We used the unnamed code with PBE to calculate the elastic constant C11, density of states near the Fermi level and Young's modulus of 12 crystals that contain gold. The table shows the values.

| crystal | structure | C11 (GPa) | DOS within 0.2 eV of the Fermi level (states/eV per atom) | Young's modulus (GPa) |
|---|---|---|---|---|
| Ti3Au | Cu3Au type | 163 | 1.7 | 63 |
| Ni2AuSn | P4/mmm | 219 | 0.6 | 112 |
| AuPtSn2 | P-3m1 | 117 | 0.5 | 70 |
| CuAuSnBi | P3m1 | 93 | 0.4 | 53 |
| In4AuPt | R-3m | 102 | 0.4 | 64 |
| InAuSn2 | P-3m1 | 64 | 0.4 | 31 |
| Ba2AuPtAs2 | P-6m2 | 119 | 0.4 | 74 |
| CuAuSn2 | P-6m2 | 100 | 0.3 | 72 |
| AgAu7 | Fm-3m | 155 | 0.3 | 74 |
| Zn2AgAu | Heusler | 112 | 0.2 | 61 |
| LuAuSn | half-Heusler | 128 | 0.1 | 106 |
| Li2AuP | P6_3/mmc | 135 | 0.1 | 74 |

The Young's modulus is highest for Ni2AuSn and lowest for InAuSn2. In general, a higher Young's modulus goes with a higher elastic constant C11, with some exceptions. The tendency does not hold for Ba2AuPtAs2 and Ti3Au. Although the Young's modulus of Ba2AuPtAs2 is higher (74 GPa against 63 GPa), its elastic constant C11 is lower (119 GPa against 163 GPa).